For 11 films with (110) faces that contain tin, the surface energy and mean nearest-neighbour distance were calculated with PET-OMat-S in UPET and are given in the table.

| crystal | crystal structure | film | surface energy (J/m²) | mean nearest-neighbour distance (Å) |
|---|---|---|---|---|
| HfTiNi2Sn2(110) | Pmn2_1 | 11.5 Å | 1.9 | 2.532 |
| CoRu2Sn(110) | Heusler | 6.5 Å | 1.6 | 2.581 |
| MgSnAs2(110) | I-42d | 6.5 Å | 0.6 | 2.612 |
| Ni2AuSn(110) | Heusler | 4.3 Å | 1.0 | 2.632 |
| CdSnAs2(110) | I-42d | 8.6 Å | 0.4 | 2.638 |
| LiPd2Sn(110) | Heusler | 4.4 Å | 0.8 | 2.709 |
| PdSn4(110) | Ccce | 8.6 Å | 0.5 | 2.726 |
| Sn4PbSe5(110) | I4/mmm | 6.0 Å | 0.1 | 2.747 |
| GeSnSb2(110) | I-42d | 11.5 Å | 0.3 | 2.859 |
| Li2SnPb(110) | Heusler | 5.0 Å | 0.4 | 3.007 |
| Cs2SnI4Br2(110) | Imm2 | 13.7 Å | 0.0 | 3.058 |

Cs2SnI4Br2(110) has the largest mean nearest-neighbour distance of the table, 3.058 Å, and HfTiNi2Sn2(110) the smallest, 2.532 Å. A tendency is seen for the surface energy to be lower in crystals whose mean nearest-neighbour distance is larger. Li2SnPb(110) does not follow this tendency. Compared with Sn4PbSe5(110), it has the larger mean nearest-neighbour distance (3.007 Å against 2.747 Å), but the higher surface energy (0.4 J/m² against 0.1 J/m²).